The bulk modulus, elastic constant C44 and density of 18 crystals of three elements were computed in SevenNet 0.13.0 at the SevenNet-l3i5+D3(BJ) level and are listed here.

| crystal | bulk modulus (GPa) | C44 (GPa) | density (g/cm³) |
|---|---|---|---|
| SiSnS4 (P-4m2) | 25.6 | 5.52 | 3.3 |
| Li6CdBr8 (Fm-3m) | 29.4 | 18.22 | 4.1 |
| Zn3In2Te6 (P3m1) | 38.7 | 5.57 | 5.8 |
| ZrTiS4 (P-3m1) | 41.5 | 17.07 | 3.7 |
| Nb2Mo2O11 (R-3m) | 43.1 | 18.25 | 3.8 |
| Mg2PBr (R3m) | 43.5 | 5.13 | 2.5 |
| MoTeSe (P-6m2) | 46.1 | 6.47 | 7.6 |
| TiSnS4 (P-3m1) | 47.6 | 15.60 | 4.0 |
| ZnCdSe2 (R3m) | 53.8 | 12.23 | 5.4 |
| Al2AsP (R3m) | 87.5 | 30.49 | 3.1 |
| NaBiO3 (R-3c) | 103.0 | 32.46 | 6.9 |
| LiTaO3 (R3c) | 128.1 | 70.38 | 7.4 |
| SrZn3O4 (R-3m) | 140.6 | 50.08 | 6.3 |
| ZrZnO3 (R3c) | 158.3 | 58.13 | 5.7 |
| GeCO4 (F-43m) | 162.1 | 31.57 | 2.7 |
| ScTaO4 (I-4m2) | 177.6 | 26.94 | 6.0 |
| MgTiO3 (cubic perovskite) | 188.7 | 66.08 | 3.6 |
| ScInN2 (P4/mmm) | 188.8 | 93.09 | 6.5 |

- In most pairs, the crystal with the higher bulk modulus also has the higher elastic constant C44.
- Compare Mg2PBr with Li6CdBr8: the bulk modulus is 43.5 GPa against 29.4 GPa, while the elastic constant C44 is 5.13 GPa against 18.22 GPa, so Mg2PBr has the lower elastic constant C44 despite the higher bulk modulus.
- The 8 crystals that contain oxygen have a mean elastic constant C44 of 44.24 GPa, the others one of 20.94 GPa.
- At 93.09 GPa, the elastic constant C44 of ScInN2 is the highest in the set, and at 5.13 GPa, that of Mg2PBr is the lowest.